We compute the volume per atom and density of 10 crystals of the Cu3Au type that contain rhodium with PBE, using VASP, and collect the results in the table below. We derive the mean atomic mass from each formula, independently of the calculations.

| crystal | volume per atom (Å³) | mean atomic mass (u) | density (g/cm³) |
|---|---|---|---|
| RhSi3 | 14.09 | 46.79 | 5.51 |
| BeRh3 | 12.97 | 79.44 | 10.17 |
| Rh3N | 12.85 | 80.68 | 10.43 |
| TiRh3 | 14.23 | 89.15 | 10.40 |
| Y3Rh | 25.30 | 92.41 | 6.07 |
| CsRh3 | 18.48 | 110.41 | 9.92 |
| RhTe3 | 24.10 | 121.43 | 8.37 |
| HfRh3 | 15.29 | 121.81 | 13.23 |
| Cs3Rh | 44.25 | 125.41 | 4.71 |
| Hf3Rh | 19.77 | 159.59 | 13.40 |

The mean atomic mass and the volume per atom follow a common trend: where the mean atomic mass is higher, the volume per atom is usually larger too. The trend does not hold for HfRh3 and Y3Rh. Although the mean atomic mass of HfRh3 is higher (121.81 u against 92.41 u), its volume per atom is smaller (15.29 Å³ against 25.30 Å³). Cs3Rh has the largest volume per atom in the table (44.25 Å³), and Rh3N has the smallest volume per atom (12.85 Å³).